Results for crystals of three elements: basal-plane phonon-limited electron mobility at 300 K, volume per atom, phonon-limited hole mobility at 300 K and band gap

The table below lists the basal-plane phonon-limited electron mobility at 300 K, volume per atom, phonon-limited hole mobility at 300 K and band gap of 16 crystals of three elements, which I calculated with r2SCAN in VASP. The mobility also draws on other calculations: HSE06 bands from VASP, and GGA electron–phonon couplings from Quantum ESPRESSO.

\begin{tabular}{lrrrr}
\hline
crystal & basal-plane phonon-limited electron mobility at 300 K (cm²/(V s)) & volume per atom (Å³) & hole mobility at 300 K (cm²/(V s)) & band gap (eV) \\
\hline
B2CS (I-42d) & 791.3 & 8.819 & 928 & 1.6 \\
BSi2As (I-42d) & 1089.5 & 16.225 & 864 & 0.3 \\
Al2GaSb3 (I-4m2) & 4160.0 & 29.347 & 596 & 1.0 \\
AlGa2As3 (I-4m2) & 5042.8 & 22.830 & 311 & 1.4 \\
SrZn2As2 (P-3m1) & 459.4 & 22.442 & 267 & 0.7 \\
In3AsP2 (I-4m2) & 6342.3 & 26.623 & 216 & 0.7 \\
ZrSeO (P4/nmm) & 237.7 & 15.018 & 175 & 1.0 \\
ZrTeO (P4/nmm) & 24.6 & 20.666 & 115 & 0.9 \\
BaAsH (R3m) & 41.6 & 26.351 & 86 & 1.0 \\
BaPH (R3m) & 40.3 & 24.824 & 51 & 1.1 \\
ScAl3N4 (P3m1) & 64.2 & 11.366 & 46 & 3.4 \\
YAgSe2 (P3m1) & 25.3 & 26.372 & 39 & 2.1 \\
MgZnSe2 (R3m) & 494.5 & 24.443 & 33 & 2.2 \\
Ca3SeS2 (P-3m1) & 72.3 & 24.187 & 29 & 2.6 \\
SrCa2As2 (P-3m1) & 32.5 & 30.721 & 19 & 1.9 \\
SrCa2P2 (P-3m1) & 32.9 & 28.739 & 15 & 2.0 \\
\hline
\end{tabular}

On the whole, crystals with a higher basal-plane phonon-limited electron mobility at 300 K also have a higher phonon-limited hole mobility at 300 K, though the rule is not strict. Compare Ca3SeS2 and ZrTeO. The basal-plane phonon-limited electron mobility at 300 K is 72.3 cm²/(V s) for Ca3SeS2 and 24.6 cm²/(V s) for ZrTeO, the phonon-limited hole mobility at 300 K 29 cm²/(V s) and 115 cm²/(V s). Here the crystal with the higher basal-plane phonon-limited electron mobility at 300 K has the lower phonon-limited hole mobility at 300 K, contrary to the trend. Likewise, In3AsP2 has a higher basal-plane phonon-limited electron mobility at 300 K than B2CS, at 6342.3 cm²/(V s) compared with 791.3 cm²/(V s), while its phonon-limited hole mobility at 300 K, 216 cm²/(V s), is lower than that of B2CS, which is 928 cm²/(V s). Of the crystals in the table, B2CS has the highest phonon-limited hole mobility at 300 K (928 cm²/(V s)) and SrCa2P2 the lowest (15 cm²/(V s)).